## Cadmium-doped crystals and their substitution energy and distance to the site's neighbours

Calculations with UPET 0.3.1 at the PET-OMat-S level have now been completed for 8 cadmium-doped crystals, and the table gives their substitution energy and distance to the site's neighbours.

| crystal | crystal structure | defect | substitution energy (eV) | mean distance to neighbours (Å) |
|---|---|---|---|---|
| Zr3Ag | P4/mmm | Cd-doped, −1% biaxial strain in the (001) plane, cell of 32 atoms | -0.3 | 3.1148 |
| InAu2Bi | P-6m2 | Cd-doped, cell of 32 atoms | 0.2 | 2.9635 |
| InTe | – | Cd-doped, sheet, cell of 36 atoms | 0.3 | 2.8668 |
| ZnSnAs2 | I-42d | Cd-doped, cell of 32 atoms | 0.3 | 2.6460 |
| Cu2AgSn | P-6m2 | Cd-doped, cell of 32 atoms | 0.3 | 2.7241 |
| GaIn4Sb5 | R3m | Cd-doped, cell of 30 atoms | 0.4 | 2.8296 |
| Al5As4P | R3m | Cd-doped, cell of 30 atoms | 1.4 | 2.6235 |
| AlCl3 | – | Cd-doped, sheet, cell of 32 atoms | 2.8 | 2.6272 |

As a rule, a larger distance to the site's neighbours goes along with a lower substitution energy in this table. Against this trend, Cd-doped GaIn4Sb5 has a larger distance to the site's neighbours than Cd-doped ZnSnAs2 (2.8296 Å and 2.6460 Å), but its substitution energy of 0.4 eV is higher than the 0.3 eV of Cd-doped ZnSnAs2.

All defects considered here are neutral. Their energies refer to atoms exchanged with the pure elements.